**Computed maximum atomic spin moment, distance to the site's neighbours and change in volume per atom of point defects in crystals that contain cobalt**

Computed values of the maximum atomic spin moment, distance to the site's neighbours and change in volume per atom are given for 8 point defects in crystals that contain cobalt. We used PBEsol within VASP.

```
crystal,crystal structure,defect,max. spin moment of an atom (μB),mean distance to neighbours (Å),change in volume (%)
Mg4CoO5,R-3m,20% N,0.0,2.05,-3.02
NaCoF4,Cmmm,12.5% O,3.1,1.62,-1.22
NbCo2,cubic Laves,"V-doped, cell of 24 atoms",0.6,2.74,-1.14
CoPt,P4/mmm,25% Ir,1.7,2.62,-1.11
Fe4Co2NiPd,P4mm,25% Ru,2.7,2.59,-0.77
Fe3CoB4,Amm2,"Ni-doped, cell of 24 atoms",0.9,2.12,-0.07
CoMoSi,half-Heusler,12.5% Ru,0.4,2.46,1.94
TaCo6W,P-6m2,8.33% Pt,0.3,2.57,3.38
```

The distance to the site's neighbours reaches its maximum of 2.74 Å for V-doped NbCo2. Its minimum, 1.62 Å, belongs to NaCoF4 with 12.5% O. We find no clear trend between the change in volume per atom and the distance to the site's neighbours.